## Titanium vacancies and their maximum shift of a host atom and outward shift of the neighbours

The table lists 17 titanium vacancies. For each crystal it gives the maximum shift of a host atom and outward shift of the neighbours. All values were calculated with SevenNet-l3i5 in SevenNet 0.13.0.

| crystal | crystal structure | defect | max. shift of a host atom (Å) | mean outward shift of neighbours (Å) |
|---|---|---|---|---|
| TiRu | CsCl type | Ti vacancy, cell of 31 atoms | 0.05 | 0.02 |
| TiTaNbC3 | P3m1 | Ti vacancy, cell of 23 atoms | 0.10 | 0.08 |
| Ti2NbCN2 | Amm2 | Ti vacancy (site 1 of 4), cell of 23 atoms | 0.10 | 0.08 |
| HfTiB2 | P2_1/m | Ti vacancy, cell of 31 atoms | 0.11 | 0.06 |
| Hf3TiN4 | Pm-3m | Ti vacancy, cell of 31 atoms | 0.12 | 0.12 |
| Zr2Ti2CN3 | R3m | Ti vacancy (next to 6 N), cell of 31 atoms | 0.12 | 0.11 |
| HfTiN2 | P4/mmm | Ti vacancy, +2% biaxial strain in the (001) plane, cell of 31 atoms | 0.12 | 0.12 |
| HfTiC2 | R-3m | Ti vacancy, cell of 27 atoms | 0.13 | 0.12 |
| TiNbCo4 | F-43m | Ti vacancy, cell of 23 atoms | 0.15 | -0.02 |
| Ti2N | P4_2/mnm | Ti vacancy, cell of 23 atoms | 0.18 | 0.14 |
| Ti3AlO6 | R3 | Ti vacancy (site 3 of 3), cell of 39 atoms | 0.18 | 0.12 |
| TiPt | Pmma | Ti vacancy, cell of 31 atoms | 0.18 | -0.04 |
| Ti3NbO8 | Cmmm | Ti vacancy (site 2 of 2), cell of 23 atoms | 0.21 | 0.15 |
| TiCd2SnO6 | R3 | Ti vacancy, cell of 39 atoms | 0.33 | 0.27 |
| BaTiO3 | Amm2 | Ti vacancy, cell of 29 atoms | 0.39 | 0.23 |
| KLaTi2O6 | Amm2 | Ti vacancy (site 2 of 2), cell of 29 atoms | 0.39 | 0.14 |
| TiSi5C6 | P3m1 | Ti vacancy, cell of 47 atoms | 1.10 | 0.54 |

The Ti vacancy in TiSi5C6 has the largest outward shift of the neighbours in the table, at 0.54 Å. The Ti vacancy in TiPt has the smallest, at -0.04 Å. The maximum shift of a host atom mostly grows with the outward shift of the neighbours. A few crystals may break this pattern. The Ti vacancy in Hf3TiN4 and the Ti vacancy in TiPt go against this tendency. The Ti vacancy in Hf3TiN4 has the larger outward shift of the neighbours, 0.12 Å against -0.04 Å. Yet its maximum shift of a host atom is smaller, 0.12 Å against 0.18 Å.